### Films with (11-20) faces: electron affinity, band gap and ionisation energy

The table lists the electron affinity, band gap and ionisation energy of 9 films with (11-20) faces, all calculated with r2SCAN in GPAW 26.7.0. The calculations start from crystal structures that PBE has already relaxed.

| crystal | crystal structure | film | electron affinity (eV) | band gap (eV) | ionisation energy (eV) |
|---|---|---|---|---|---|
| BeGeAsP(11-20) | R3m | 9.5 Å | 5.0 | 0.216 | 5.2 |
| GaAlP2(11-20) | P3m1 | 3.9 Å | 3.7 | 2.411 | 6.1 |
| AlGa2SbAs2(11-20) | P3m1 | 8.3 Å | 4.0 | 1.201 | 5.2 |
| Cd2Si2BiAs3(11-20) | – | 8 Å, Bi at the surface | 4.2 | 0.382 | 4.6 |
| ZnHgTeSe(11-20) | R3m | 6.6 Å | 4.1 | 1.466 | 5.6 |
| LiGaAsI(11-20) | R3m | 6.2 Å | 4.1 | 1.110 | 5.2 |
| GaAs(11-20) | wurtzite | 10.1 Å | 3.9 | 1.494 | 5.4 |
| AlGa2As2P(11-20) | P3m1 | 6.0 Å | 4.9 | 0.663 | 5.5 |
| Al2Ga2BiSbP2(11-20) | – | 8 Å, Bi at the surface | 3.6 | 1.347 | 5.0 |

- GaAlP2(11-20) has the largest band gap in the table, 2.411 eV, and BeGeAsP(11-20) has the smallest band gap, 0.216 eV.
- The electron affinity and the band gap mostly move in opposite directions in this table.
- Compare GaAs(11-20) and Al2Ga2BiSbP2(11-20). The electron affinity of GaAs(11-20) is larger, 3.9 eV against 3.6 eV, but its band gap is larger: 1.494 eV against 1.347 eV.
- The mean band gap comes to 0.844 eV for the 6 crystals that contain arsenic, against 1.741 eV for the rest.